### Calculated formation energy and maximum zone-centre phonon frequency without LO shift of crystals that contain titanium

Calculations with SevenNet-0 in SevenNet provide the formation energy and maximum zone-centre phonon frequency without LO shift of 15 crystals that contain titanium, which are set out in the table below.

| crystal | structure | formation energy (eV/atom) | max. phonon at Γ, no LO shift (cm⁻¹) |
|---|---|---|---|
| Y2TiAlO6 | P4/mmm | −3.07 | 703.03 |
| SrTi2PbO6 | Pmm2 | −2.77 | 756.95 |
| Ti2GeO6 | C222 | −2.59 | 971.25 |
| LaTiSO2 | P4/mmm | −2.59 | 405.52 |
| HfTi2PbO6 | R32 | −2.55 | 580.86 |
| TiGeO4 | Cmmm | −2.36 | 744.60 |
| TiBiO3 | R3m | −2.07 | 483.30 |
| Ti5NbN6 | P-3m1 | −1.66 | 594.40 |
| Ti5CN4 | Immm | −1.63 | 594.10 |
| Ba2TiNbS6 | P-3m1 | −1.58 | 353.49 |
| Ti4C3N | Pm-3m | −1.17 | 622.33 |
| TiNbSi4 | F222 | −0.59 | 336.35 |
| TiAl2Cu | P4/mmm | −0.37 | 322.95 |
| Ti3AlRu8 | R3m | −0.13 | 415.78 |
| TiMoGe | R3m | −0.12 | 295.78 |

Of all the crystals listed, TiMoGe shows the highest formation energy (−0.12 eV/atom), while the lowest formation energy belongs to Y2TiAlO6 (−3.07 eV/atom). The maximum zone-centre phonon frequency without LO shift and the formation energy tend to run in opposite directions here: a higher maximum zone-centre phonon frequency without LO shift usually goes together with a lower formation energy. The comparison between Ti4C3N and LaTiSO2 does not fit this picture. The maximum zone-centre phonon frequency without LO shift of Ti4C3N is 622.33 cm⁻¹, higher than the 405.52 cm⁻¹ of LaTiSO2, but the formation energy of Ti4C3N is higher, at −1.17 eV/atom compared with −2.59 eV/atom. Taken as a group, the 7 crystals that contain oxygen show a mean formation energy of −2.57 eV/atom, compared with −0.91 eV/atom for the others.